We calculated mean nearest-neighbour distance and Fermi velocity for 9 crystals of three elements. The runs used PBE in VASP 6.6.1. Results are in the table.

| crystal | structure | mean nearest-neighbour distance (Å) | mean Fermi velocity (×10⁵ m/s) |
|---|---|---|---|
| AlTlNi2 | P4/mmm | 2.667 | 6.48 |
| Ta2CN | P-6m2 | 2.249 | 3.87 |
| TaNbMo | I4mm | 2.786 | 4.98 |
| Li2AuGe | F-43m | 2.701 | 9.57 |
| YHF | half-Heusler | 2.347 | 4.29 |
| Ni2CuW | Heusler | 2.519 | 2.41 |
| NbCrC | P3m1 | 2.050 | 3.67 |
| GaInTe2 | R-3m | 3.036 | 8.30 |
| Zr2TeN | Pmm2 | 2.533 | 2.88 |

In most cases, a higher Fermi velocity goes with a larger mean nearest-neighbour distance. An exception: Ta2CN has a higher Fermi velocity than Ni2CuW (3.87 ×10⁵ m/s, 2.41 ×10⁵ m/s), but a smaller mean nearest-neighbour distance (2.249 Å, 2.519 Å). The same kind of exception occurs for YHF and Zr2TeN. YHF has the higher Fermi velocity, 4.29 ×10⁵ m/s compared with 2.88 ×10⁵ m/s. Its mean nearest-neighbour distance, however, is smaller, 2.347 Å compared with 2.533 Å.